Calculated values of refractive index and shear modulus are given for 8 crystals that contain platinum. All calculations were carried out in Quantum ESPRESSO at the PBEsol level.

| crystal | structure | long-wavelength refractive index | shear modulus (GPa) |
|---|---|---|---|
| TiPtSi | half-Heusler | 4.2 | 74.0 |
| HfPtSi | half-Heusler | 3.9 | 70.3 |
| ZrPtSi | half-Heusler | 4.0 | 67.9 |
| ZrPtGe | half-Heusler | 4.2 | 65.1 |
| Na2PtH6 | Fm-3m | 1.9 | 16.6 |
| K2PtH6 | Fm-3m | 1.7 | 9.5 |
| Rb2PtH6 | Fm-3m | 1.7 | 7.5 |
| Cs2PtH6 | Fm-3m | 1.7 | 5.6 |

- A steady fall of the refractive index is found along the series TiPtSi 4.2, ZrPtSi 4.0, HfPtSi 3.9, in which a single element is replaced by the next one down its group.
- Crystals with a higher shear modulus tend to have a higher refractive index as well.
- One deviation is found for HfPtSi and ZrPtGe. The shear modulus is 70.3 GPa for HfPtSi and 65.1 GPa for ZrPtGe, while the refractive index is 3.9 and 4.2, so the refractive index of HfPtSi is lower despite its higher shear modulus.